Results for mean nearest-neighbour distance and energy above the bulk of sheets that contain aluminium

The mean nearest-neighbour distance and energy above the bulk of 8 sheets that contain aluminium have been calculated with PET-OMAD-S+D3(BJ), using UPET 0.3.1. The results are collected in the following table.

```json
[
  {"crystal": "AlB3P2N2", "form": "single layer", "mean nearest-neighbour distance (Å)": 1.6123, "energy above the bulk (J/m²)": 0.47},
  {"crystal": "AlClO", "form": "single layer", "mean nearest-neighbour distance (Å)": 2.0059, "energy above the bulk (J/m²)": 0.30},
  {"crystal": "NbAlBr2N2", "form": "2 layers", "mean nearest-neighbour distance (Å)": 2.1739, "energy above the bulk (J/m²)": 0.57},
  {"crystal": "AlCl3", "form": "4 layers", "mean nearest-neighbour distance (Å)": 2.3126, "energy above the bulk (J/m²)": 0.26},
  {"crystal": "Al2SeS", "form": "single layer", "mean nearest-neighbour distance (Å)": 2.3709, "energy above the bulk (J/m²)": 0.43},
  {"crystal": "Al2GaInSe6", "form": "single layer", "mean nearest-neighbour distance (Å)": 2.4168, "energy above the bulk (J/m²)": 0.63},
  {"crystal": "Mg2Al2Se5", "form": "2 layers", "mean nearest-neighbour distance (Å)": 2.4414, "energy above the bulk (J/m²)": 0.43},
  {"crystal": "Al2TeSe", "form": "3 layers", "mean nearest-neighbour distance (Å)": 2.5303, "energy above the bulk (J/m²)": 0.47}
]
```

For Al2GaInSe6 an energy above the bulk of 0.63 J/m² was obtained, the highest in the set, and for AlCl3 one of 0.26 J/m², the lowest. The values show no evident connection between the mean nearest-neighbour distance and the energy above the bulk. The mean nearest-neighbour distance of Al2GaInSe6, 2.4168 Å, is close to that of Mg2Al2Se5, 2.4414 Å. The energy above the bulk, however, is 0.63 J/m² for Al2GaInSe6 and 0.43 J/m² for Mg2Al2Se5.